Calculated maximum shift of a host atom, defect formation energy and outward shift of the neighbours of nitrogen vacancies

Listed below are 8 nitrogen vacancies, each with its maximum shift of a host atom, defect formation energy and outward shift of the neighbours as calculated with SevenNet-0 in SevenNet 0.13.0.

```
crystal    crystal structure                                               defect  max. shift of a host atom (Å)  defect formation energy (eV)  mean outward shift of neighbours (Å)
ScAlN2                Pna2_1            N vacancy (site 1 of 2), cell of 31 atoms                           0.21                           4.5                                  0.11
ScAl5N6                   Cm            N vacancy (site 2 of 6), cell of 35 atoms                           0.13                           4.9                                  0.01
W6MoN7                    Cm            N vacancy (site 4 of 7), cell of 41 atoms                           0.12                           0.9                                 -0.04
WN                   WC type                          N vacancy, cell of 35 atoms                           0.11                           0.6                                 -0.03
ScGaN2                 P-4m2                          N vacancy, cell of 31 atoms                           0.11                           3.4                                  0.06
Zr2Nb3CN4                 Cm            N vacancy (site 3 of 4), cell of 29 atoms                           0.10                           2.4                                  0.00
Hf3TiN4                 Pmm2  N vacancy (next to 5 Hf and 1 Ti), cell of 31 atoms                           0.05                           3.5                                 -0.01
Ta2N                   P-31m            N vacancy (site 1 of 2), cell of 26 atoms                           0.03                           2.9                                 -0.02
```

As a rule, the defect formation energy tends to be higher where the outward shift of the neighbours is larger. An exception appears with the N vacancy in ScAlN2 and the N vacancy in ScAl5N6. Although the N vacancy in ScAlN2 has the larger outward shift of the neighbours (0.11 Å against 0.01 Å), its defect formation energy of 4.5 eV is lower than the 4.9 eV of the N vacancy in ScAl5N6. With 0.11 Å, the N vacancy in ScAlN2 has the largest outward shift of the neighbours in the table, and the N vacancy in W6MoN7 has the smallest, at -0.04 Å. Among the 3 crystals that contain scandium, the mean outward shift of the neighbours is 0.06 Å, compared with -0.02 Å for the remaining ones. Defect energies refer to neutral defects, with atoms exchanged with the pure elements.